Below are 9 crystals that contain gadolinium. For each one, the table shows the density of states near the Fermi level, degree of spin polarisation near the Fermi level and formation energy that come out of our PBE calculations in VASP.

```json
[
  {"crystal": "GdPdRuSi2", "structure": "I-4m2", "DOS within 0.2 eV of the Fermi level (states/eV per atom)": 0.5, "degree of spin polarisation (%)": 4, "formation energy (eV/atom)": -0.90},
  {"crystal": "GdCo2SiGe", "structure": "I4mm", "DOS within 0.2 eV of the Fermi level (states/eV per atom)": 0.7, "degree of spin polarisation (%)": 8, "formation energy (eV/atom)": -0.71},
  {"crystal": "GdYP2", "structure": "R-3m", "DOS within 0.2 eV of the Fermi level (states/eV per atom)": 0.1, "degree of spin polarisation (%)": 26, "formation energy (eV/atom)": -1.64},
  {"crystal": "Gd2AlCo2As", "structure": "P4mm", "DOS within 0.2 eV of the Fermi level (states/eV per atom)": 0.8, "degree of spin polarisation (%)": 15, "formation energy (eV/atom)": -0.62},
  {"crystal": "GdFePt", "structure": "Imma", "DOS within 0.2 eV of the Fermi level (states/eV per atom)": 0.8, "degree of spin polarisation (%)": 50, "formation energy (eV/atom)": -0.62},
  {"crystal": "GdZn", "structure": "CsCl type", "DOS within 0.2 eV of the Fermi level (states/eV per atom)": 1.0, "degree of spin polarisation (%)": 10, "formation energy (eV/atom)": -0.36},
  {"crystal": "GdScSi2", "structure": "Amm2", "DOS within 0.2 eV of the Fermi level (states/eV per atom)": 0.6, "degree of spin polarisation (%)": 8, "formation energy (eV/atom)": -0.78},
  {"crystal": "GdNiRuSi2", "structure": "I-4m2", "DOS within 0.2 eV of the Fermi level (states/eV per atom)": 0.5, "degree of spin polarisation (%)": 1, "formation energy (eV/atom)": -0.84},
  {"crystal": "GdScSb4", "structure": "Amm2", "DOS within 0.2 eV of the Fermi level (states/eV per atom)": 0.6, "degree of spin polarisation (%)": 20, "formation energy (eV/atom)": -0.61}
]
```

If we scan the formation energy column, GdZn comes out on top and GdYP2 ends up at the bottom. If we compare any two crystals, the one with the higher density of states near the Fermi level most often has the higher formation energy as well. One exception shows up with GdCo2SiGe and GdScSb4: GdCo2SiGe has the higher density of states near the Fermi level (0.7 states/eV per atom against 0.6 states/eV per atom), and still its formation energy is lower, −0.71 eV/atom against −0.61 eV/atom.